Calculations with PET-OMAD-S in UPET gave the density and maximum zone-centre phonon frequency without LO shift of 15 crystals that contain tungsten. These values are collected in the table. Unlike the other columns, the mean atomic mass is fixed by the formula. It was not calculated.

| crystal | structure | mean atomic mass (u) | density (g/cm³) | max. phonon at Γ, no LO shift (cm⁻¹) |
|---|---|---|---|---|
| WSb2O6 | Aea2 | 58.2 | 7.15 | 981.53 |
| W2MoO9 | P4/mmm | 50.6 | 6.12 | 938.15 |
| RuWO4 | Cmmm | 58.2 | 8.97 | 755.19 |
| Ta4WMoC6 | P3m1 | 89.6 | 13.92 | 706.65 |
| Ta2WN3 | P-62m | 98.0 | 14.71 | 702.21 |
| ZrVWC3 | P3m1 | 60.3 | 9.58 | 700.03 |
| Zr3HfWC5 | R3m | 69.6 | 9.63 | 691.78 |
| WC | P6_3mc | 97.9 | 12.94 | 683.74 |
| TaW2C | R-3m | 140.2 | 16.78 | 612.92 |
| WAs2 | C2/m | 111.2 | 11.03 | 291.20 |
| VW | Fd-3m | 117.4 | 13.54 | 287.95 |
| WGe2 | I4/mmm | 109.7 | 12.22 | 259.21 |
| WSe3 | ReO3 type | 105.2 | 5.99 | 250.46 |
| TaW3 | P2/m | 183.1 | 18.87 | 205.71 |
| PtW | Pmma | 189.5 | 20.90 | 177.24 |

The maximum zone-centre phonon frequency without LO shift ranges from 177.24 cm⁻¹ for PtW to 981.53 cm⁻¹ for WSb2O6. Crystals with a higher maximum zone-centre phonon frequency without LO shift mostly have a lower mean atomic mass. TaW2C is an exception. Its maximum zone-centre phonon frequency without LO shift is higher than that of WSe3, 612.92 cm⁻¹ against 250.46 cm⁻¹. Yet its mean atomic mass is higher, 140.2 u against 105.2 u. Of the crystals listed, 3 contain oxygen. Their maximum zone-centre phonon frequency without LO shift averages 891.62 cm⁻¹, against 464.09 cm⁻¹ for the others.